Calculated change in volume per atom and substitution energy for tin-doped crystals

For 10 tin-doped crystals, the table gives the change in volume per atom and substitution energy as calculated with MACE-MPA-0 in MACE 0.3.16.

| crystal | crystal structure | defect | change in volume (%) | substitution energy (eV) |
|---|---|---|---|---|
| Sc3InN4 | I4/mmm | Sn-doped, cell of 32 atoms | -0.4 | 0.32 |
| Ti2CuS4 | spinel | Sn-doped, cell of 28 atoms | 1.9 | 2.70 |
| Zr5Pb3 | P6_3/mcm | Sn-doped, cell of 32 atoms | -0.3 | -0.83 |
| ScGaSiGeO7 | P1 | Sn-doped, cell of 44 atoms | 2.4 | 0.61 |
| ScBAs2 | Cm | Sn-doped, cell of 36 atoms | 1.2 | 2.64 |
| InTe | rock salt | Sn-doped, cell of 32 atoms | 0.3 | 0.05 |
| AlBiO3 | R3c | Sn-doped, cell of 40 atoms | -0.3 | 0.49 |
| Al3InSb4 | P-43m | Sn-doped, cell of 32 atoms | 0.4 | 0.64 |
| InAlN2 | I-42d | Sn-doped, +1.2% biaxial strain in the (001) plane, cell of 32 atoms | 0.6 | 0.07 |
| Hf2TiVN4 | P2/m | Sn-doped, cell of 32 atoms | 2.5 | 4.77 |

- We find the highest substitution energy for Sn-doped Hf2TiVN4, at 4.77 eV, and the lowest substitution energy for Sn-doped Zr5Pb3, at -0.83 eV.
- The change in volume per atom and the substitution energy mostly go up together in this table.
- Compare Sn-doped ScGaSiGeO7 and Sn-doped ScBAs2. The change in volume per atom of Sn-doped ScGaSiGeO7 is larger, 2.4 % against 1.2 %, but its substitution energy is lower: 0.61 eV against 2.64 eV.
- Another exception appears when we compare Sn-doped InTe with Sn-doped Sc3InN4. Although Sn-doped InTe shows the larger change in volume per atom (0.3 % against -0.4 % for Sn-doped Sc3InN4), its substitution energy is lower, with 0.05 eV against 0.32 eV.
- The mean substitution energy comes to 0.27 eV for the 4 crystals that contain indium, against 1.73 eV for the rest.

The defects are neutral, and their energies refer to atoms exchanged with the pure elements.